This table holds calculated values, not measured ones: the mean nearest-neighbour distance, band gap and density of 11 crystals of two elements, obtained with revPBE+D3(BJ) in CP2K. I did not calculate the mean atomic mass. It comes directly from the chemical formula.

```
crystal,mean nearest-neighbour distance (Å),band gap (eV),density (g/cm³),mean atomic mass (u)
ZnSe (zinc blende),2.4406,1.437,5.355,72
GeO2 (I4_1/amd),1.8841,2.004,5.381,35
SrO (rock salt),2.5944,3.465,4.926,52
Si3N4 (P6_3/m),1.7266,4.303,3.233,20
K3Bi (Fm-3m),3.6975,0.533,3.481,82
ZnF2 (fluorite),2.1972,3.417,5.255,34
In2Se3 (R-3m),2.7177,0.000,6.321,93
AgSe3 (Im-3m),2.7278,0.000,7.052,86
AlAs (zinc blende),2.4308,1.485,3.826,51
ZnSe (P4/nmm),2.5110,1.307,5.882,72
RbI (rock salt),3.6985,4.104,3.485,106
```

As a tendency, the mean nearest-neighbour distance and the mean atomic mass rise together in this table. Compare K3Bi with In2Se3. Although K3Bi has the larger mean nearest-neighbour distance, 3.6975 Å against 2.7177 Å, its mean atomic mass of 82 u is lower than that of In2Se3, 93 u. The largest mean nearest-neighbour distance in the table belongs to RbI, at 3.6985 Å, and the smallest to Si3N4, at 1.7266 Å.